**Computed defect formation energy and maximum shift of a host atom for carbon interstitials**

Using SevenNet-0 in SevenNet 0.13.0, we calculated the defect formation energy and maximum shift of a host atom of 10 carbon interstitials, and the results are listed below.

| crystal | crystal structure | defect | defect formation energy (eV) | max. shift of a host atom (Å) |
|---|---|---|---|---|
| Al | fcc | C interstitial, cell of 28 atoms | 1.20 | 0.036 |
| Al2Cu | P-3m1 | C interstitial, cell of 28 atoms | 1.01 | 0.072 |
| Nb2CN | Imm2 | C interstitial, cell of 33 atoms | 1.73 | 0.178 |
| ZrVN2 | P-3m1 | C interstitial, −4.5% biaxial strain in the (0001) plane, cell of 37 atoms | 3.72 | 0.181 |
| NbC | zinc blende | C interstitial, cell of 33 atoms | 0.96 | 0.214 |
| RuB2 | Pmmn | C interstitial, cell of 25 atoms | 3.36 | 0.256 |
| Ti4C3N | Pm-3m | C interstitial, cell of 33 atoms | 3.03 | 0.368 |
| ScN | rock salt | C interstitial, cell of 55 atoms | 3.71 | 0.576 |
| ScBC | P6_3/mmc | C interstitial, cell of 25 atoms | 2.92 | 0.664 |
| YB6 | Pm-3m | C interstitial, cell of 29 atoms | 1.19 | 0.718 |

Of all entries, the C interstitial in ZrVN2 has the highest defect formation energy at 3.72 eV, and the C interstitial in NbC has the lowest defect formation energy at 0.96 eV. Knowing the defect formation energy of a crystal in this set tells you little about its maximum shift of a host atom. On average, the defect formation energy is 3.05 eV for the 4 crystals that contain nitrogen, and 1.77 eV for the others. A similar defect formation energy does not guarantee a similar maximum shift of a host atom. For the C interstitial in ZrVN2 the values are 3.72 eV and 0.181 Å, for the C interstitial in ScN they are 3.71 eV and 0.576 Å. All defects are neutral, and their energies refer to atoms exchanged with the pure elements.